The table below lists the mean nearest-neighbour distance and maximum atomic spin moment of 11 crystals that contain gallium, calculated with PBE in VASP 6.6.1.

| crystal | structure | mean nearest-neighbour distance (Å) | max. spin moment of an atom (μB) |
|---|---|---|---|
| Mn3Ga2Co6Ge | P-3m1 | 2.46 | 2.8 |
| GaInCuO4 | R3m | 2.00 | 0.6 |
| Ga2NiO4 | R3m | 1.96 | 1.5 |
| Ta2GaFe3 | P6_3/mmc | 2.53 | 1.6 |
| V6GaPb | Pm-3 | 2.40 | 0.2 |
| GdGa3O6 | Cm | 1.92 | 6.8 |
| CrGaFeCu | P4mm | 2.53 | 3.1 |
| Cr4GaS8 | F-43m | 2.33 | 2.7 |
| Mn3Ga | Fm-3m | 2.49 | 1.3 |
| TiGa2 | P6/mmm | 2.64 | 0.3 |
| Ga2CoTe4 | P-42m | 2.59 | 1.9 |

No clear trend connects the mean nearest-neighbour distance with the maximum atomic spin moment for these crystals. The largest maximum atomic spin moment in the table belongs to GdGa3O6, with 6.8 μB. The smallest belongs to V6GaPb, with 0.2 μB.